The table below lists the Poisson's ratio, longitudinal speed of sound and density of 14 crystals of space group P-62m. All values were calculated with SevenNet-0 in SevenNet.

```
crystal	Poisson's ratio	longitudinal speed of sound (km/s)	density (g/cm³)
LiHf5	0.42	3.090	11.836
LaFeGe	0.37	3.283	7.140
ThRb2F6	0.32	3.491	5.269
Ba3Sr2CaO6	0.31	4.629	5.252
Ba3SrCa2O6	0.32	4.723	5.066
Zr10Al3As3	0.38	4.758	6.167
Zr3Ga2Cu4	0.38	4.813	7.600
CoWGe	0.41	4.854	12.892
Co2Rh3Ru7	0.40	4.936	11.518
ScNiGe	0.37	5.390	6.250
CaCuSi	0.33	5.413	3.896
Fe6Ge2B	0.35	5.426	8.110
V10Si3Sn3	0.35	5.682	6.491
TaNb5C3N3	0.36	6.599	8.941
```

The Poisson's ratio is highest for LiHf5 (0.42). It is lowest for Ba3Sr2CaO6 (0.31). Where the density is higher, the Poisson's ratio is usually higher too. Fe6Ge2B and Zr10Al3As3 form an exception. The density of Fe6Ge2B (8.110 g/cm³) is higher than that of Zr10Al3As3 (6.167 g/cm³). Even so, the Poisson's ratio of Fe6Ge2B (0.35) is lower than that of Zr10Al3As3 (0.38).